### Results table: mean nearest-neighbour distance and minimum direct gap of crystals of space group Imm2

For 15 crystals of space group Imm2, the mean nearest-neighbour distance and minimum direct gap were calculated in the unnamed plane-wave code at the r2SCAN level and are listed below.

```
crystal,mean nearest-neighbour distance (Å),minimum direct gap (eV)
Cd5Hg2Te6Se,2.7871,0.549
Mg5Hg2Te6Se,2.7422,1.657
Mg2Zn2CdTe5,2.7322,1.932
MgZn2Te3,2.6705,2.117
In5As2P3,2.5737,0.568
ScInTeS2,2.5265,2.027
AlGa2As3,2.4535,1.467
Zn5TeSe2S2,2.4247,1.646
Ga2Se3,2.3814,1.197
YScGaN3,2.1985,2.015
Hf3Pb3N8,2.1628,0.246
Zr3Hf3N8,2.1209,1.270
Sc2Al2Ga2InN7,2.1136,1.948
Ga2BP3,2.1131,1.434
SiGeSnCO8,1.5691,2.835
```

Mean nearest-neighbour distance ranges from 1.5691 Å for SiGeSnCO8 up to 2.7871 Å for Cd5Hg2Te6Se. In this set, knowing the mean nearest-neighbour distance of a crystal says little about its minimum direct gap. Cd5Hg2Te6Se and Mg5Hg2Te6Se have nearly the same mean nearest-neighbour distance (2.7871 Å and 2.7422 Å) but clearly different minimum direct gaps (0.549 eV and 1.657 eV).